We calculated the effective hole mass and effective electron mass of 7 crystals that contain arsenic with AM05, using Elk 10.4.9, and collected the results in the table below. Prior to these calculations, the structures were relaxed with PBEsol. Values of the mean atomic mass were taken from the formula of each crystal rather than from the calculations.

| crystal | hole mass (mₑ) | mean atomic mass (u) | electron mass (mₑ) |
|---|---|---|---|
| Cs2AgAsCl6 (Fm-3m) | 0.370 | 66.13 | 0.336 |
| AlAs (zinc blende) | 0.237 | 50.95 | 0.314 |
| AlAs (wurtzite) | 0.297 | 50.95 | 0.301 |
| BAs (zinc blende) | 0.229 | 42.87 | 0.293 |
| Ag2PbAsI (P3m1) | 0.249 | 124.95 | 0.123 |
| AlInAs2 (P-4m2) | 0.119 | 72.91 | 0.056 |
| GaAs (zinc blende) | 0.073 | 72.32 | 0.028 |

The data showed a general tendency for the effective electron mass to be larger where the effective hole mass was larger. The comparison of AlAs (wurtzite) with AlAs (zinc blende) ran counter to this: an effective hole mass of 0.297 mₑ against 0.237 mₑ came with an effective electron mass of 0.301 mₑ against 0.314 mₑ, so the effective electron mass of AlAs (wurtzite) was smaller. The calculations placed Cs2AgAsCl6 at the top of the range in effective electron mass, with 0.336 mₑ, and GaAs at the bottom, with 0.028 mₑ. Replacing one element by the next member of its group did not change the effective electron mass in a single direction: BAs 0.293 mₑ, AlAs (zinc blende) 0.314 mₑ, GaAs 0.028 mₑ.